# Crystals that contain silver: elastic constant C44, elastic constant C12 and longitudinal speed of sound

For 10 crystals that contain silver, the table reports the elastic constant C44, elastic constant C12 and longitudinal speed of sound, computed at the MACE-MPA-0+D3(BJ) level in MACE.

<table>
<tr><th>crystal</th><th>C44 (GPa)</th><th>C12 (GPa)</th><th>longitudinal speed of sound (km/s)</th></tr>
<tr><td>LaTi2AgO6 (P4/mmm)</td><td>71.6</td><td>112.0</td><td>7.15</td></tr>
<tr><td>TaNbAg2O6 (R-3)</td><td>63.6</td><td>121.0</td><td>5.87</td></tr>
<tr><td>LiTaNbAgO6 (R3)</td><td>53.4</td><td>93.0</td><td>5.53</td></tr>
<tr><td>AgH (wurtzite)</td><td>26.1</td><td>81.9</td><td>4.04</td></tr>
<tr><td>Mg2AlAgSe4 (I-42m)</td><td>22.4</td><td>48.1</td><td>4.25</td></tr>
<tr><td>AlCd2AgTe4 (I-42m)</td><td>19.1</td><td>36.3</td><td>3.23</td></tr>
<tr><td>InAgSe2 (P-4m2)</td><td>13.4</td><td>29.7</td><td>3.21</td></tr>
<tr><td>LiAgCl2 (P4/mmm)</td><td>10.8</td><td>33.6</td><td>3.79</td></tr>
<tr><td>CuAgCl2 (P4/mmm)</td><td>9.2</td><td>47.3</td><td>3.51</td></tr>
<tr><td>Na2InAgO2 (I4mm)</td><td>0.7</td><td>11.8</td><td>3.25</td></tr>
</table>

The longitudinal speed of sound and the elastic constant C12 broadly increase together: where the longitudinal speed of sound is higher, the elastic constant C12 is usually higher. One case that departs from this is LaTi2AgO6, whose longitudinal speed of sound of 7.15 km/s exceeds the 5.87 km/s of TaNbAg2O6, while its elastic constant C12 of 112.0 GPa is lower than the 121.0 GPa of TaNbAg2O6. Within the table, the longitudinal speed of sound is highest for LaTi2AgO6, at 7.15 km/s, and lowest for InAgSe2, at 3.21 km/s. Averaged over the 4 crystals that contain oxygen, the longitudinal speed of sound is 5.45 km/s, while the remaining crystals average 3.67 km/s.